### Crystals of space group R-3m compared by density of states near the Fermi level, formation energy and mean nearest-neighbour distance

This entry covers 10 crystals of space group R-3m. Their density of states near the Fermi level, formation energy and mean nearest-neighbour distance were calculated with PBEsol, using VASP 6.6.1.

```
crystal  DOS within 0.2 eV of the Fermi level (states/eV per atom)  formation energy (eV/atom)  mean nearest-neighbour distance (Å)
FeAu                                                          0.92                       0.256                                2.721
CeHf                                                          2.37                       0.196                                3.171
ZnCu6                                                         0.28                      -0.013                                2.521
Ga2Cu3                                                        0.24                      -0.021                                2.457
Cu4Pt                                                         0.34                      -0.038                                2.524
VGeN2                                                         0.46                      -0.261                                2.110
SrAu4P2                                                       0.23                      -0.296                                2.631
CdAgO2                                                        0.78                      -0.489                                2.321
NbMoN2                                                        0.63                      -0.728                                2.167
Zr2CN                                                         0.25                      -1.494                                2.305
```

The mean nearest-neighbour distance is largest for CeHf, with 3.171 Å. It is smallest for VGeN2, with 2.110 Å. Where the formation energy is higher, the mean nearest-neighbour distance is mostly larger too. Compare Ga2Cu3 with SrAu4P2. The formation energy of Ga2Cu3 is higher, at -0.021 eV/atom versus -0.296 eV/atom. Its mean nearest-neighbour distance, at 2.457 Å versus 2.631 Å, is smaller all the same.